Volume per atom, lattice parameter b and density of crystals of space group Pm that contain sulfur

Calculations with PBE+D3 in CP2K 2026.2 give the volume per atom, lattice parameter b and density of the 6 crystals of space group Pm that contain sulfur listed in the table below.

```
crystal         volume per atom (Å³)  b (Å)  density (g/cm³)
Bi4Sb4Te5SeS6                 28.944   4.16             6.40
Bi4Sb4Te3Se3S6                28.140   4.12             6.30
Bi2Sb2TeSe2S3                 27.610   4.10             6.27
Zn2Hg2SeS3                    23.414   4.00             6.27
Sn2Se3S                       25.899   3.86             5.41
Zn2Cd2SeS3                    23.199   4.01             4.75
```

The largest volume per atom in the table belongs to Bi4Sb4Te5SeS6 (28.944 Å³), the smallest to Zn2Cd2SeS3 (23.199 Å³). Crystals with a higher density tend to have a larger volume per atom as well, though the rule is not without exceptions. The tendency does not hold for Zn2Hg2SeS3 and Sn2Se3S. Here the crystal with the higher density, Zn2Hg2SeS3 (6.27 g/cm³ against 5.41 g/cm³), has the smaller volume per atom: 23.414 Å³ against 25.899 Å³. It is useful to keep in mind that the density equals the mean atomic mass divided by the volume per atom. Taking the mass in u and the volume in Å³, one multiplies by 1.6605 to express the density in g/cm³. It is useful to split the table. The 3 crystals that contain tellurium average 28.231 Å³ in volume per atom, while the others average 24.171 Å³.